### Point defects in crystals that contain antimony, maximum gap near the Fermi level, change in volume per atom and substitution energy

The table holds the maximum gap near the Fermi level, change in volume per atom and substitution energy of 7 point defects in crystals that contain antimony. All values are my own calculations with r2SCAN+D3(BJ), run in VASP.

```
crystal    crystal structure                      defect  max. gap near the Fermi level (eV)  change in volume (%)  substitution energy (eV)
Sb2Te2Se                R-3m  Ge-doped, cell of 35 atoms                               0.250                -1.265                     0.431
Sb2Te3                  R-3m  Lu-doped, cell of 35 atoms                               0.625                 0.527                    -3.395
BiSbTeSe2                 Cm  Cl-doped, cell of 30 atoms                               0.684                 0.781                    -0.123
Sb2Se3                  Pnma  Cl-doped, cell of 40 atoms                               0.827                 0.509                    -0.212
Sb2S3                   C2/m  Mg-doped, cell of 30 atoms                               1.140                -4.044                    -1.624
SbI3                     R-3  Zn-doped, cell of 32 atoms                               2.285                -2.733                     0.310
SbBr3                    R-3  Cd-doped, cell of 32 atoms                               2.624                -5.191                    -0.095
```

Of all entries, Cd-doped SbBr3 comes out with the largest maximum gap near the Fermi level (2.624 eV), while Ge-doped Sb2Te2Se has the smallest (0.250 eV). As a rule, a larger maximum gap near the Fermi level goes with a smaller change in volume per atom in this table. An exception I find is Cl-doped BiSbTeSe2, whose maximum gap near the Fermi level (0.684 eV) is larger than that of Ge-doped Sb2Te2Se (0.250 eV) while its change in volume per atom (0.781 %) is larger than that of Ge-doped Sb2Te2Se (-1.265 %). For the 3 entries that contain tellurium, the mean maximum gap near the Fermi level comes to 0.520 eV, compared with 1.719 eV for all others.

For the defect energies I assume neutral defects and atoms exchanged with the pure elements.